For 15 crystals of three elements, we compute the mean nearest-neighbour distance and formation energy with r2SCAN, using VASP 6.6.1, and collect the results in the table below.

| crystal | structure | mean nearest-neighbour distance (Å) | formation energy (eV/atom) |
|---|---|---|---|
| Si10GeSn5 | P2 | 2.461 | 0.135 |
| Si3Ge9Sn4 | P3m1 | 2.486 | 0.089 |
| Cu8Si3Ge | I4mm | 2.388 | 0.061 |
| Ge2Sb2Te5 | Cm | 2.817 | -0.043 |
| Lu2MgC2 | P-3m1 | 2.445 | -0.181 |
| Cu3PS4 | Pc | 2.150 | -0.242 |
| Al8Co3Ni | Pm-3m | 2.428 | -0.279 |
| GaAlAs2 | Pmc2_1 | 2.452 | -0.533 |
| Cd3TeS2 | C2/m | 2.715 | -0.564 |
| CaCdGe | P-62m | 2.885 | -0.571 |
| LaPb2Bi | P4/mmm | 3.441 | -0.580 |
| Zr4Ni7Ge6 | Im-3m | 2.529 | -0.640 |
| TaAlRu2 | Heusler | 2.664 | -0.833 |
| TaVP2 | C2 | 2.425 | -0.908 |
| Hf4CN3 | Pm-3m | 2.271 | -1.833 |

Si10GeSn5 has the highest formation energy in the table (0.135 eV/atom), and Hf4CN3 has the lowest formation energy (-1.833 eV/atom). The mean nearest-neighbour distance does not follow the formation energy in any clear way here. For the formation energy, we find a mean of 0.095 eV/atom among the 3 crystals that contain silicon and a mean of -0.601 eV/atom among the others.